We start from 10 crystals of the CsCl type. For each of them the table gives the Fermi velocity, volume per atom and formation energy, calculated at the PBE level with GPAW.

| crystal | mean Fermi velocity (×10⁵ m/s) | volume per atom (Å³) | formation energy (eV/atom) |
|---|---|---|---|
| SnBi | 12.647 | 29.627 | 0.1082 |
| InBi | 11.048 | 29.504 | 0.0680 |
| GaPb | 13.381 | 25.812 | 0.0575 |
| YRh | 4.814 | 20.272 | -0.8483 |
| NaS | 4.787 | 19.676 | -0.4710 |
| TaMo | 7.355 | 16.854 | -0.1845 |
| LiNb | 4.694 | 15.410 | 0.6517 |
| RhRu | 2.779 | 14.427 | 0.5172 |
| CuPt | 3.067 | 13.866 | -0.0882 |
| VFe | 2.939 | 12.059 | -0.1346 |

The volume per atom is largest for SnBi, at 29.627 Å³, and smallest for VFe, at 12.059 Å³. In most cases, the crystal with the higher Fermi velocity also has the larger volume per atom. GaPb and SnBi go against this. The Fermi velocity is higher for GaPb (13.381 ×10⁵ m/s) than for SnBi (12.647 ×10⁵ m/s), whereas the volume per atom of GaPb, 25.812 Å³, is smaller than that of SnBi, 29.627 Å³.